The electron affinity, ionisation energy and minimum direct gap of films that contain indium

For each of 10 films that contain indium, the table gives the electron affinity, ionisation energy and minimum direct gap as calculated with PBE in VASP.

```
crystal            crystal structure   film  electron affinity (eV)  ionisation energy (eV)  minimum direct gap (eV)
LaInCu2O4(010)                  C2/m  3.6 Å                     3.3                     4.9                    1.673
YScInN3(010)                    Imm2  7.1 Å                     2.7                     3.9                    1.374
GaInAs2(11-20)                  P3m1  6.3 Å                     4.3                     5.2                    1.236
In3SbP2(100)                   I-4m2  4.4 Å                     3.7                     4.7                    1.022
AgInTe2(100)                 P-42_1m  7.3 Å                     4.3                     5.1                    0.974
Sc4InN5(010)                    Immm  6.8 Å                     3.1                     3.8                    0.833
GaIn2Sb2As(11-20)               P3m1  6.7 Å                     4.4                     4.7                    0.665
InN(11-20)                  wurtzite  7.1 Å                     4.8                     5.4                    0.619
Al3Ga2InSb6(100)                  C2  6.7 Å                     4.6                     4.9                    0.392
Cs6InAs3(010)                 P2_1/m  6.5 Å                     1.6                     1.9                    0.277
```

The electron affinities and ionisation energies broadly rise together: crystals with a larger electron affinity mostly show a higher ionisation energy. Compare Al3Ga2InSb6(100) with GaInAs2(11-20): the electron affinity is 4.6 eV for Al3Ga2InSb6(100) and 4.3 eV for GaInAs2(11-20), so larger for Al3Ga2InSb6(100), whereas the ionisation energy of Al3Ga2InSb6(100), 4.9 eV, is lower than that of GaInAs2(11-20), 5.2 eV. The mean electron affinity is 4.4 eV for the 3 crystals that contain gallium and 3.4 eV for the remainder. At 4.8 eV, the electron affinity of InN(11-20) is the largest in the table. The electron affinity of Cs6InAs3(010), at 1.6 eV, is the smallest.